For 8 point defects in crystals that contain oxygen, change in volume per atom and distance to the site's neighbours were calculated with r2SCAN, using VASP 6.6.1. The results are tabulated below.

```
crystal   crystal structure    defect  change in volume (%)  mean distance to neighbours (Å)
PbTiO3                 P4mm  16.7% In                 0.623                            2.582
InO                  I4/mmm    10% Pb                 3.683                            2.313
YAlO3                   R32   8.33% N                 1.161                            2.105
RhO2                 rutile   12.5% F                 2.200                            2.074
Ta2O5                  Cmmm      5% H                 0.198                            2.007
WO3                  P6/mmm  16.7% Ag                 0.934                            1.994
In2Si2O7               C2/m    25% Nb                 5.830                            1.901
LaVO4              I4_1/amd   12.5% N                 1.711                            1.785
```

Change in volume per atom ranges from 0.198 % for Ta2O5 with 5% H to 5.830 % for In2Si2O7 with 25% Nb. Sorting by change in volume per atom gives no recognisable pattern in distance to the site's neighbours.